## The elastic constant C13 and Debye temperature of crystals that contain selenium

Calculations with SevenNet 0.13.0 at the SevenNet-0 level furnish the elastic constant C13 and Debye temperature of the 13 crystals that contain selenium collected in the following table. The mean atomic mass requires no calculation, being determined by the composition.

```
crystal     structure  C13 (GPa)  elastic Debye temperature (K)  mean atomic mass (u)
ScInSe2           R3m       26.5                            193                    79
SnPb4Se3S2       R-3m       38.0                            181                   125
ZnAlGaSe4         I-4       29.0                            240                    68
Cd2SeS           R-3m       48.5                            228                    84
Cd2TeSe          P3m1       28.7                            137                   108
Zr2SeN         P4/mmm      134.6                            351                    69
Cd2SnSe3        P-3m1       43.9                            211                    97
AlGaCdSe4         I-4       23.1                            202                    75
Zn3CdSeS3         R3m       40.5                            270                    60
Ta2SeC          P-6m2      159.1                            339                   113
Zn2SeS           R-3m       53.1                            293                    60
AlAuSe2           R3m       15.2                            126                    95
Zr2SeN           R-3m      126.7                            391                    69
```

A higher Debye temperature tends to accompany a higher elastic constant C13 in this table. Compare ZnAlGaSe4 with Cd2SnSe3. With 240 K against 211 K, ZnAlGaSe4 has a higher Debye temperature, yet its elastic constant C13 of 29.0 GPa is lower than the 43.9 GPa of Cd2SnSe3. The extremes of Debye temperature are found in Zr2SeN (R-3m) (391 K) and AlAuSe2 (126 K).